The following 9 crystals of space group C2/m are listed with their density, minimum optical phonon frequency and maximum zone-centre phonon frequency without LO shift, as calculated in CP2K 2026.2 with LDA.

```json
[
  {"crystal": "Ca5SeS4", "density (g/cm³)": 3.02, "min. optical phonon at Γ (cm⁻¹)": 107.70, "max. phonon at Γ, no LO shift (cm⁻¹)": 288.38},
  {"crystal": "Sc2O3", "density (g/cm³)": 3.98, "min. optical phonon at Γ (cm⁻¹)": 106.89, "max. phonon at Γ, no LO shift (cm⁻¹)": 686.90},
  {"crystal": "CaZnO2", "density (g/cm³)": 5.02, "min. optical phonon at Γ (cm⁻¹)": -103.09, "max. phonon at Γ, no LO shift (cm⁻¹)": 526.77},
  {"crystal": "GeSeS", "density (g/cm³)": 5.05, "min. optical phonon at Γ (cm⁻¹)": 83.95, "max. phonon at Γ, no LO shift (cm⁻¹)": 348.26},
  {"crystal": "InS", "density (g/cm³)": 5.51, "min. optical phonon at Γ (cm⁻¹)": 53.03, "max. phonon at Γ, no LO shift (cm⁻¹)": 298.85},
  {"crystal": "TiSnSe4", "density (g/cm³)": 5.91, "min. optical phonon at Γ (cm⁻¹)": 46.25, "max. phonon at Γ, no LO shift (cm⁻¹)": 277.81},
  {"crystal": "GaCuI4", "density (g/cm³)": 5.95, "min. optical phonon at Γ (cm⁻¹)": 32.30, "max. phonon at Γ, no LO shift (cm⁻¹)": 179.39},
  {"crystal": "InSe", "density (g/cm³)": 6.45, "min. optical phonon at Γ (cm⁻¹)": 48.07, "max. phonon at Γ, no LO shift (cm⁻¹)": 217.66},
  {"crystal": "InTe", "density (g/cm³)": 6.69, "min. optical phonon at Γ (cm⁻¹)": 48.07, "max. phonon at Γ, no LO shift (cm⁻¹)": 187.27}
]
```

Density: maximum 6.69 g/cm³ (InTe), minimum 3.02 g/cm³ (Ca5SeS4). In most cases, the higher the density, the lower the maximum zone-centre phonon frequency without LO shift.

One exception: CaZnO2, with density 5.02 g/cm³, has a maximum zone-centre phonon frequency without LO shift of 526.77 cm⁻¹, while Ca5SeS4, with density 3.02 g/cm³, has 288.38 cm⁻¹. So CaZnO2 has the higher density but its maximum zone-centre phonon frequency without LO shift is higher. The mean density is 6.22 g/cm³ among the 3 crystals that contain indium and 4.82 g/cm³ among the others. Down one group, with the other element fixed, the density increases step by step: InS 5.51 g/cm³, InSe 6.45 g/cm³, InTe 6.69 g/cm³. Where the table gives a negative phonon frequency, that frequency is imaginary, and the structure is not stable in this configuration.